Net spin moment per atom, degree of spin polarisation near the Fermi level and density of states near the Fermi level of crystals of space group Pm

The net spin moment per atom, degree of spin polarisation near the Fermi level and density of states near the Fermi level given here for 9 crystals of space group Pm are calculated values (PBE, FLEUR). Structural relaxation was carried out beforehand with PBEsol. Mean atomic masses were computed from the formula of each crystal and are not results of the calculations.

| crystal | net moment per atom (μB) | degree of spin polarisation (%) | DOS within 0.2 eV of the Fermi level (states/eV per atom) | mean atomic mass (u) |
|---|---|---|---|---|
| Fe4CoNi | 2.04 | 32.3 | 0.9 | 56.83 |
| Co6NiCu | 1.29 | 72.4 | 1.1 | 59.48 |
| Co6NiRu | 1.26 | 38.4 | 1.3 | 64.17 |
| Co6NiRh | 1.39 | 59.2 | 1.2 | 64.40 |
| FeCo2Pd5 | 1.03 | 66.7 | 0.9 | 88.23 |
| Co3Ni3Pt2 | 0.96 | 70.1 | 1.1 | 92.88 |
| CoNiPdPt | 0.83 | 64.6 | 1.2 | 104.78 |
| Co2Pd5Pt | 0.73 | 56.7 | 1.0 | 105.63 |
| CrMoBiSb3 | 0.52 | 26.2 | 0.8 | 120.37 |

In general, the mean atomic mass is lower where the net spin moment per atom is larger. Compared with Co6NiCu, Co6NiRh has a larger net spin moment per atom (1.39 μB against 1.29 μB) and nevertheless a higher mean atomic mass (64.40 u against 59.48 u). With 2.04 μB, the net spin moment per atom of Fe4CoNi is the largest in the set. With 0.52 μB, that of CrMoBiSb3 is the smallest.